Calculated maximum zone-centre phonon frequency without LO shift, bulk modulus and elastic constant C13 for crystals of space group P4/mmm

This table holds the calculated maximum zone-centre phonon frequency without LO shift, bulk modulus and elastic constant C13 of 9 crystals of space group P4/mmm. The calculations were done in SevenNet 0.13.0 at the SevenNet-l3i5 level. The column with the mean atomic mass needs no calculation, since the formula alone determines it.

```
crystal,mean atomic mass (u),"max. phonon at Γ, no LO shift (cm⁻¹)",bulk modulus (GPa),C13 (GPa)
Mg3BN3,17.96,1774.42,110,51.89
Sr2NbAlO6,39.11,733.12,162,97.84
Ba2CeNbO6,60.37,587.12,123,66.58
Ba2HfCrO6,60.11,524.97,154,101.70
Nb4TlO5F,61.36,512.86,118,38.13
Al5Co2Cu3,44.34,346.05,138,126.99
MnCoNi6,58.25,288.45,181,147.45
Mg3ZnSe4,56.77,211.03,67,47.49
MnCrSe2,66.22,175.35,42,14.75
```

Crystals with a higher elastic constant C13 mostly have a higher bulk modulus as well. Al5Co2Cu3 and Sr2NbAlO6 go against this tendency. With an elastic constant C13 of 126.99 GPa, Al5Co2Cu3 is above Sr2NbAlO6 (97.84 GPa), while the bulk modulus of Al5Co2Cu3, 138 GPa, is lower than that of Sr2NbAlO6, 162 GPa. The elastic constant C13 is highest for MnCoNi6 (147.45 GPa) and lowest for MnCrSe2 (14.75 GPa).